Crystals of space group Cmc2_1 compared by band gaps

I ran HSE06@PBE calculations in GPAW for 17 crystals of space group Cmc2_1, and the table collects the resulting band gaps. The atomic positions and cells had been relaxed with PBEsol before I ran these calculations. No calculation lies behind the mean atomic mass. The formula fixes it.

\begin{tabular}{lrr}
\hline
crystal & mean atomic mass (u) & band gap (eV) \\
\hline
YInPb2Se5 & 113 & 1.9 \\
Cs2PbO3 & 87 & 3.0 \\
Ga2BAs3 & 63 & 1.4 \\
ZnGeO2 & 43 & 2.5 \\
Cs2S3 & 72 & 2.4 \\
Al4CO4 & 20 & 5.1 \\
Na2SiO3 & 20 & 5.7 \\
Ga2InAs3 & 80 & 0.9 \\
K2S3 & 35 & 2.3 \\
ZrGeTe4 & 112 & 0.6 \\
In2BN3 & 47 & 2.0 \\
RbKS3 & 44 & 2.4 \\
NbAlO4 & 31 & 5.0 \\
Cs2Te3 & 130 & 1.0 \\
Ga3As2N & 62 & 1.5 \\
CsRbS3 & 63 & 2.5 \\
Cs2Se3 & 101 & 1.5 \\
\hline
\end{tabular}

If I sort the table by band gap, Na2SiO3 comes out on top at 5.7 eV and ZrGeTe4 at the bottom at 0.6 eV. Crystals with a larger band gap mostly turn out to have a lower mean atomic mass.

The tendency does not hold for Cs2PbO3 compared with In2BN3. Although the band gap of Cs2PbO3 is larger (3.0 eV against 2.0 eV), its mean atomic mass, 87 u, is higher than the 47 u of In2BN3. Likewise, YInPb2Se5 has a larger band gap than Ga2InAs3 (1.9 eV and 0.9 eV), while the mean atomic mass of YInPb2Se5, 113 u, is higher than the 80 u of Ga2InAs3. The band gap decreases step by step as one element moves down its group: Cs2S3 2.4 eV, Cs2Se3 1.5 eV, Cs2Te3 1.0 eV. On average, the band gap is 4.3 eV for the 5 crystals that contain oxygen and 1.7 eV for the rest.